Calculated density, lattice parameter a, degree of spin polarisation near the Fermi level and Fermi velocity of crystals with the half-Heusler structure

The following table holds calculated density, lattice parameter a, degree of spin polarisation near the Fermi level and Fermi velocity for 9 crystals with the half-Heusler structure. The calculations used PBEsol and were run in VASP.

```
crystal,density (g/cm³),a (Å),degree of spin polarisation (%),mean Fermi velocity (×10⁵ m/s)
MnPtAs,10.383,5.92,89.5,6.37
MnCoSi,6.161,5.35,40.7,3.22
ErAuSn,10.864,6.66,89.9,0.71
NiReBi,13.751,6.03,48.0,2.37
LiTbIn,6.460,6.61,74.7,1.02
MnCoS,6.337,5.35,99.5,2.46
ErHgSn,10.073,6.85,89.5,0.71
CoCuPt,12.284,5.56,74.9,2.21
NiReGe,12.085,5.59,37.1,1.50
```

A mean Fermi velocity of 4.02 ×10⁵ m/s is found for the 3 crystals that contain manganese, compared with 1.42 ×10⁵ m/s for the rest. In most cases, where the Fermi velocity is higher, the lattice parameter a is smaller. MnPtAs and MnCoS go against this tendency: MnPtAs has the higher Fermi velocity of the two (6.37 ×10⁵ m/s against 2.46 ×10⁵ m/s), yet its lattice parameter a, 5.92 Å, is larger than that of MnCoS, 5.35 Å.